## Computed net spin moment per atom, degree of spin polarisation near the Fermi level and density of states near the Fermi level for a set of crystals of four elements

The table below collects the calculated net spin moment per atom, degree of spin polarisation near the Fermi level and density of states near the Fermi level of 6 crystals of four elements, obtained with rSCAN in VASP. Before these calculations, the structures were relaxed with another method, PBE. The mean atomic mass in the table is not a result of the calculations but follows from the formula.

```
crystal	structure	net moment per atom (μB)	degree of spin polarisation (%)	mean atomic mass (u)	DOS within 0.2 eV of the Fermi level (states/eV per atom)
LaCrSbO	P4/nmm	0.977	64.1	82	0.49
ZrHfCr3N5	Imm2	0.834	5.0	50	0.25
KLaMoO4	I4mm	0.254	80.1	48	0.27
Zr3CoPd2Ge3	Amm2	0.135	39.3	85	0.47
Ba2ZrVO6	P4/mmm	0.100	100.0	51	0.21
Ba2VSnO6	P4/mmm	0.100	100.0	54	0.18
```

Averaged over the 3 crystals that contain zirconium, the degree of spin polarisation near the Fermi level comes to 48.1 %, while the others average 81.4 %. Where the net spin moment per atom is larger, the degree of spin polarisation near the Fermi level is usually lower. Against this tendency, LaCrSbO has a larger net spin moment per atom than ZrHfCr3N5 (0.977 μB against 0.834 μB) but a higher degree of spin polarisation near the Fermi level (64.1 % against 5.0 %).